This memo reports density of states near the Fermi level, distance to the site's neighbours and change in volume per atom for 13 point defects in crystals that contain cobalt. All values come from PBEsol calculations in VASP 6.6.1.

```
crystal     crystal structure                      defect  DOS within 0.4 eV of the Fermi level (states/eV per atom)  mean distance to neighbours (Å)  change in volume (%)
CoNiSi4                P4/mmm                      25% Ge                                                       0.21                            2.571                   4.3
Mg4CoO5                  R-3m                     6.67% N                                                       0.27                            2.035                   0.3
MnCoB4                   Pmm2  Ru-doped, cell of 24 atoms                                                       0.30                            2.143                   2.2
Co2Ni2WSi7                R3m                    4.76% Ga                                                       0.31                            2.616                   0.4
Al2CoRu                  R-3m                      25% Sn                                                       0.31                            2.614                   6.9
CoSi2                fluorite  Ru-doped, cell of 24 atoms                                                       0.38                            2.406                   2.3
CoNi3Si4                   R3  Zn-doped, cell of 32 atoms                                                       0.38                            2.516                   2.6
CoCuBC                   Amm2  Au-doped, cell of 32 atoms                                                       0.45                            2.487                   6.0
Co9S8                   Fm-3m  Mn-doped, cell of 34 atoms                                                       0.53                            2.246                  -0.5
ZrGaCo2               Heusler  Al-doped, cell of 32 atoms                                                       0.60                            2.575                   0.1
FeCo2Ni                P4/mmm                    12.5% Au                                                       0.96                            2.551                   2.1
Fe2CoNi                P4/mmm                    12.5% Au                                                       1.02                            2.567                   2.4
Co                      Fd-3m  Ag-doped, cell of 24 atoms                                                       1.23                            2.762                   2.0
```

The change in volume per atom ranges from -0.5 % for Mn-doped Co9S8 up to 6.9 % for Al2CoRu with 25% Sn. We see no clear trend linking the density of states near the Fermi level to the change in volume per atom in these data.